Here 6 crystals of space group P4/mmm that contain molybdenum are listed with lattice parameter a, maximum atomic spin moment and formation energy. These values were calculated in the unnamed plane-wave code with PBEsol.

```
crystal     a (Å)  max. spin moment of an atom (μB)  formation energy (eV/atom)
MnMo       2.9681                               0.9                      0.1264
CrMoC2     2.9985                               1.5                      0.1050
Co2RhMo    3.6728                               0.4                     −0.0735
NbCo6Mo    3.5788                               0.9                     −0.0800
Fe2Mo2N    3.7489                               0.5                     −0.0975
TiAl5AgMo  4.0455                               0.5                     −0.2405
```

Crystals with a larger maximum atomic spin moment mostly have a smaller lattice parameter a. The rule has exceptions. One exception is TiAl5AgMo. Its maximum atomic spin moment of 0.5 μB exceeds the 0.4 μB of Co2RhMo. Its lattice parameter a, 4.0455 Å, is nevertheless larger than the 3.6728 Å of Co2RhMo. The maximum atomic spin moment is largest for CrMoC2 (1.5 μB). It is smallest for Co2RhMo (0.4 μB).